## Crystals of three elements: densities

For 14 crystals of three elements, the densities were computed with PBEsol, using VASP 6.6.1. The results are given in the table. Unlike the other columns, the mean atomic mass follows from the chemical formula and needs no calculation.

```json
[
  {"crystal": "Mn2CoNi5", "structure": "Pmmm", "density (g/cm³)": 9.0, "mean atomic mass (u)": 57.8},
  {"crystal": "SiTe2O6", "structure": "P2_1/c", "density (g/cm³)": 5.2, "mean atomic mass (u)": 42.1},
  {"crystal": "B5As4P", "structure": "R3m", "density (g/cm³)": 4.8, "mean atomic mass (u)": 38.5},
  {"crystal": "Cu3Sn4O12", "structure": "Im-3", "density (g/cm³)": 6.5, "mean atomic mass (u)": 45.1},
  {"crystal": "KClO4", "structure": "I4_1/a", "density (g/cm³)": 2.6, "mean atomic mass (u)": 23.1},
  {"crystal": "Ru2Pb3O7", "structure": "I4/mmm", "density (g/cm³)": 9.9, "mean atomic mass (u)": 78.0},
  {"crystal": "CuHg2Bi", "structure": "Heusler", "density (g/cm³)": 12.7, "mean atomic mass (u)": 168.4},
  {"crystal": "CrWO6", "structure": "Cmmm", "density (g/cm³)": 5.0, "mean atomic mass (u)": 41.5},
  {"crystal": "Ga5In3N8", "structure": "P3m1", "density (g/cm³)": 6.5, "mean atomic mass (u)": 50.3},
  {"crystal": "Zr2VB6", "structure": "R-3m", "density (g/cm³)": 5.9, "mean atomic mass (u)": 33.1},
  {"crystal": "KTiS2", "structure": "P-3m1", "density (g/cm³)": 3.1, "mean atomic mass (u)": 37.8},
  {"crystal": "Ca2NF", "structure": "P-3m1", "density (g/cm³)": 3.1, "mean atomic mass (u)": 28.3},
  {"crystal": "CrNi2S4", "structure": "spinel", "density (g/cm³)": 4.8, "mean atomic mass (u)": 42.5},
  {"crystal": "Sn5Te4Se", "structure": "I4/mmm", "density (g/cm³)": 6.5, "mean atomic mass (u)": 118.3}
]
```

Of all the crystals listed, CuHg2Bi has the highest density, at 12.7 g/cm³. The lowest value belongs to KClO4, at 2.6 g/cm³. Crystals with a higher mean atomic mass mostly have a higher density as well, though this is a tendency and not a strict rule. The trend does not hold for CrNi2S4 and Zr2VB6. The mean atomic mass is 42.5 u for CrNi2S4 and 33.1 u for Zr2VB6, while the density is 4.8 g/cm³ and 5.9 g/cm³ respectively, so the density of CrNi2S4 is lower. Density is mean atomic mass over volume per atom. For CrNi2S4 the mean atomic mass is higher than for Zr2VB6, but the volume per atom is larger too, 14.65 Å³ against 9.37 Å³, and this is what makes CrNi2S4 the less dense crystal.